Crystals of the CsCl type that contain manganese: lattice parameter a, density and density of states near the Fermi level

Using GPAW, the lattice parameter a, density and density of states near the Fermi level were calculated at the r2SCAN level for 6 crystals of the CsCl type that contain manganese, and the values are summarised in the following table. The mean atomic mass given in the table is derived from the composition alone and is not a result of the calculations.

```
crystal  a (Å)  density (g/cm³)  mean atomic mass (u)  DOS within 0.2 eV of the Fermi level (states/eV per atom)
MnRh      3.04            9.334                  78.9                                                      0.825
MnCo      2.85            8.197                  56.9                                                      0.743
MnSi      2.77            6.462                  41.5                                                      0.895
MnRu      3.00            9.574                  78.0                                                      0.507
MnNi      2.93            7.516                  56.8                                                      0.527
VMn       2.87            7.467                  52.9                                                      0.262
```

Broadly speaking, the lattice parameter a follows the mean atomic mass: where one is higher, the other is usually larger. MnCo and MnNi depart from this pattern: with 56.9 u against 56.8 u, MnCo has the higher mean atomic mass, yet its lattice parameter a of 2.85 Å is smaller than the 2.93 Å found for MnNi. MnRh shows the largest lattice parameter a (3.04 Å) and MnSi the smallest (2.77 Å).